Here you find 9 crystals of space group P2/m that contain sulfur, each with its lattice parameter a and maximum atomic spin moment. These numbers come from PBE+D3(BJ) calculations run in VASP.

<table>
<tr><th>crystal</th><th>a (Å)</th><th>max. spin moment of an atom (μB)</th></tr>
<tr><td>VAlSe2S2</td><td>6.007</td><td>0.42</td></tr>
<tr><td>ZrHfV2S8</td><td>5.929</td><td>1.05</td></tr>
<tr><td>VSn3Se2S6</td><td>6.393</td><td>0.85</td></tr>
<tr><td>VGaSe2S2</td><td>5.582</td><td>0.47</td></tr>
<tr><td>VPt3S8</td><td>4.916</td><td>1.25</td></tr>
<tr><td>Pt3ReSe2S6</td><td>4.896</td><td>1.24</td></tr>
<tr><td>TiVSe2S2</td><td>5.741</td><td>0.52</td></tr>
<tr><td>VPtS4</td><td>5.118</td><td>1.14</td></tr>
<tr><td>LaVS4</td><td>4.251</td><td>1.65</td></tr>
</table>

Of all crystals here, VAlSe2S2 comes out with the smallest maximum atomic spin moment, 0.42 μB. At the other end is LaVS4, with 1.65 μB. On the whole, a larger maximum atomic spin moment tends to come with a smaller lattice parameter a. An exception: ZrHfV2S8 has a maximum atomic spin moment of 1.05 μB and VGaSe2S2 one of 0.47 μB, so the maximum atomic spin moment of ZrHfV2S8 is larger. Even so, the lattice parameter a of ZrHfV2S8 (5.929 Å) is larger than that of VGaSe2S2 (5.582 Å). Among the entries, 5 crystals contain selenium. Their maximum atomic spin moment averages 0.70 μB, and that of the other crystals 1.27 μB.